The table below gives maximum gap near the Fermi level, maximum shift of a host atom, defect formation energy and outward shift of the neighbours for 11 point defects in crystals that contain oxygen, calculated with r2SCAN using the unnamed plane-wave code.

<table>
<tr><th>crystal</th><th>crystal structure</th><th>defect</th><th>max. gap near the Fermi level (eV)</th><th>max. shift of a host atom (Å)</th><th>defect formation energy (eV)</th><th>mean outward shift of neighbours (Å)</th></tr>
<tr><td>LiCoO2</td><td>R-3m</td><td>Co vacancy, cell of 27 atoms</td><td>1.0</td><td>0.179</td><td>3.936</td><td>0.17</td></tr>
<tr><td>ScGaCu2O4</td><td>P-3m1</td><td>Ga-on-Sc antisite, cell of 32 atoms</td><td>1.3</td><td>0.081</td><td>4.465</td><td>−0.08</td></tr>
<tr><td>La4MgS6O</td><td>P6_3mc</td><td>S vacancy (5-fold site), cell of 23 atoms</td><td>1.6</td><td>0.371</td><td>4.461</td><td>−0.04</td></tr>
<tr><td>ZnAlInO4</td><td>R3m</td><td>Al vacancy, cell of 48 atoms</td><td>2.2</td><td>0.413</td><td>11.704</td><td>0.29</td></tr>
<tr><td>Mg3Zn5O8</td><td>Cm</td><td>Mg-on-Zn antisite (site 2 of 4), cell of 32 atoms</td><td>2.3</td><td>0.022</td><td>−2.460</td><td>−0.01</td></tr>
<tr><td>In2SiGeO7</td><td>Cm</td><td>O vacancy (site 2 of 5), cell of 32 atoms</td><td>2.7</td><td>0.704</td><td>3.655</td><td>−0.16</td></tr>
<tr><td>CaGa4O7</td><td>C2/c</td><td>O vacancy (site 3 of 4), cell of 23 atoms</td><td>3.1</td><td>0.287</td><td>4.564</td><td>−0.22</td></tr>
<tr><td>KLi4NbO5</td><td>P-1</td><td>Li-on-Nb antisite, cell of 44 atoms</td><td>3.1</td><td>0.395</td><td>12.645</td><td>0.01</td></tr>
<tr><td>Na3LiAl4O8</td><td>C2</td><td>O vacancy (site 3 of 4), cell of 31 atoms</td><td>3.3</td><td>0.400</td><td>6.494</td><td>−0.18</td></tr>
<tr><td>Lu2Si2O7</td><td>P4_12_12</td><td>O vacancy (site 2 of 4), cell of 43 atoms</td><td>3.4</td><td>0.224</td><td>6.557</td><td>−0.21</td></tr>
<tr><td>YAlO3</td><td>Imma</td><td>Al-on-Y antisite, cell of 40 atoms</td><td>5.0</td><td>0.542</td><td>3.973</td><td>−0.29</td></tr>
</table>

Of the crystals listed, the Al-on-Y antisite in YAlO3 has the largest maximum gap near the Fermi level (5.0 eV) and the Co vacancy in LiCoO2 the smallest (1.0 eV). Across the table, a larger outward shift of the neighbours tends to go with a smaller maximum gap near the Fermi level. Compare the Li-on-Nb antisite in KLi4NbO5 with the Ga-on-Sc antisite in ScGaCu2O4. Although the Li-on-Nb antisite in KLi4NbO5 has the larger outward shift of the neighbours (0.01 Å, against −0.08 Å), its maximum gap near the Fermi level of 3.1 eV is larger than the 1.3 eV of the Ga-on-Sc antisite in ScGaCu2O4. Of the crystals in the table, 3 contain aluminium. Their maximum gap near the Fermi level averages 3.5 eV, while the other crystals average 2.3 eV.